Computed band gaps for crystals with the zinc-blende structure that contain nitrogen

For 7 crystals with the zinc-blende structure that contain nitrogen, band gaps were calculated with PBE, using VASP 6.6.1. The results are tabulated below. The mass column is derived from the formula alone.

| crystal | band gap (eV) | mean atomic mass (u) |
|---|---|---|
| GeN | 0.0 | 43.32 |
| AlN | 3.3 | 20.49 |
| RhN | 0.0 | 58.46 |
| LaN | 1.2 | 76.46 |
| YN | 2.0 | 51.46 |
| BiN | 0.0 | 111.49 |
| BN | 4.5 | 12.41 |

Band gap and mean atomic mass tend to move in opposite directions: where band gap is larger, mean atomic mass is usually lower. Compare LaN and GeN: band gap is 1.2 eV and 0.0 eV, mean atomic mass is 76.46 u and 43.32 u. So LaN has the larger band gap but the higher mean atomic mass.